# Formation energy, longitudinal speed of sound and Debye temperature of crystals that contain arsenic

For 17 crystals that contain arsenic, the table reports the formation energy, longitudinal speed of sound and Debye temperature, computed at the MACE-MPA-0 level in MACE.

```
crystal,structure,formation energy (eV/atom),longitudinal speed of sound (km/s),elastic Debye temperature (K)
AlIn3Sb3As,R3m,-0.1601,3.72,200.88
Ga3InSb3As,Amm2,-0.1441,3.79,217.98
In2CdGeAs4,I-42m,-0.1679,3.87,214.50
Ga4In4Sb3As5,P3m1,-0.2059,3.90,226.82
GaIn3As4,P3m1,-0.2597,4.01,231.77
AlIn2As3,Pm,-0.3062,4.32,246.30
GaAs,rock salt,-0.0640,4.38,294.71
BaBe2As2,I4/mmm,-0.6185,4.79,312.10
Ga2B2SbAsN2,Pm,-0.0440,4.89,354.91
Al8Sb4As3P,C2,-0.3151,5.19,315.76
Al4SbAs3,P-43m,-0.3796,5.39,322.89
Ni6AsP2,P-6,-0.4208,5.43,345.02
Zr10SiSb6As,P-31m,-0.8315,5.44,371.50
Al5SbAs4,R3m,-0.4014,5.55,331.71
Ta3AsP2,Cm,-0.7453,5.66,429.65
LaScAs2O8,I-4m2,-2.4157,5.93,402.76
TaNbWAsP2,Cm,-0.6106,6.17,454.06
```

Across the table, the formation energy mostly falls as the longitudinal speed of sound rises, though not in every case. The tendency does not hold for Ga2B2SbAsN2 and Ga4In4Sb3As5. Although the longitudinal speed of sound of Ga2B2SbAsN2 is higher (4.89 km/s compared with 3.90 km/s), its formation energy, −0.0440 eV/atom, is higher than that of Ga4In4Sb3As5, −0.2059 eV/atom.

GaAs and In2CdGeAs4 also do not follow the tendency. The longitudinal speed of sound of GaAs is 4.38 km/s and that of In2CdGeAs4 is 3.87 km/s, so GaAs has the higher longitudinal speed of sound. Its formation energy, however, is −0.0640 eV/atom, which is higher than the −0.1679 eV/atom of In2CdGeAs4. The formation energy ranges from −2.4157 eV/atom for LaScAs2O8 to −0.0440 eV/atom for Ga2B2SbAsN2.